Below are the longitudinal speed of sound, elastic constant C13, bulk modulus and transverse speed of sound of 15 crystals of four elements. The values are results of PET-OMat-S calculations carried out with UPET.

| crystal | structure | longitudinal speed of sound (km/s) | C13 (GPa) | bulk modulus (GPa) | transverse speed of sound (km/s) |
|---|---|---|---|---|---|
| K2HfMoO6 | P4/mmm | 7.08 | 56.66 | 146 | 4.22 |
| Ta4WCN4 | P3m1 | 6.33 | 182.82 | 333 | 3.63 |
| NbAlWC | P-3m1 | 5.85 | 141.31 | 182 | 3.31 |
| Al3GaSb2As2 | P-4m2 | 4.85 | 40.95 | 56 | 2.78 |
| Li2BeSnS4 | I-4 | 5.04 | 36.93 | 43 | 2.75 |
| CuPtIrRu | P4mm | 4.87 | 169.63 | 232 | 2.68 |
| Al3SbPN | P3m1 | 5.46 | 60.96 | 72 | 2.66 |
| AlGa3SbAs3 | P3m1 | 4.49 | 25.04 | 53 | 2.59 |
| FeNi3PdPt3 | P-4m2 | 4.55 | 153.25 | 193 | 2.32 |
| Mn3GaFe3Bi | P-6m2 | 3.58 | 19.48 | 64 | 2.10 |
| In4Sb2AsP | R3m | 3.63 | 23.42 | 42 | 1.96 |
| InHgPSe | R3m | 3.52 | 30.89 | 48 | 1.87 |
| Ge4SnTe4S | R3m | 3.07 | 21.02 | 30 | 1.76 |
| Mg2ZnCdTe4 | P3m1 | 3.46 | 21.66 | 36 | 1.75 |
| Ag6WSiO8 | R3 | 3.13 | 49.39 | 48 | 1.34 |

The transverse speed of sound is highest for K2HfMoO6 (4.22 km/s) and lowest for Ag6WSiO8 (1.34 km/s). For most crystals in the table, a higher transverse speed of sound corresponds to a higher longitudinal speed of sound. This does not hold for Al3GaSb2As2 and Al3SbPN: Al3GaSb2As2 has the higher transverse speed of sound of the two, 2.78 km/s compared with 2.66 km/s, while its longitudinal speed of sound of 4.85 km/s is lower than the 5.46 km/s of Al3SbPN.